Computed work function, mean nearest-neighbour distance and surface energy: films that contain lead

This table holds calculated work function, mean nearest-neighbour distance and surface energy of 7 films that contain lead. Method: PBEsol, program: unnamed code.

```
crystal            crystal structure    film  work function (eV)  mean nearest-neighbour distance (Å)  surface energy (J/m²)
ThPb(11-20)                     R-3m   7.0 Å               3.318                                3.287                  1.070
Si4Ge6SnPb(010)                   Cm   6.1 Å               4.767                                2.467                  1.003
SiGe2Pb(11-20)                  P3m1   6.3 Å               4.891                                2.498                  0.703
MgAu2Sn2Pb(11-20)                R3m   4.6 Å               4.038                                2.734                  0.662
SnPb2Se3(11-20)                P-3m1  10.7 Å               4.288                                2.892                  0.486
Sn4Pb(100)                     I-4m2   4.7 Å               4.108                                2.972                  0.423
PbSe2(100)                    I4/mcm   6.4 Å               4.868                                2.595                  0.381
```

The mean nearest-neighbour distance and the work function tend to move in opposite directions: a larger mean nearest-neighbour distance mostly comes with a smaller work function. SiGe2Pb(11-20) does not fit this trend. Its mean nearest-neighbour distance is larger than that of Si4Ge6SnPb(010) (2.498 Å against 2.467 Å), yet its work function is larger (4.891 eV against 4.767 eV). Of all crystals here, SiGe2Pb(11-20) has the largest work function and ThPb(11-20) the smallest.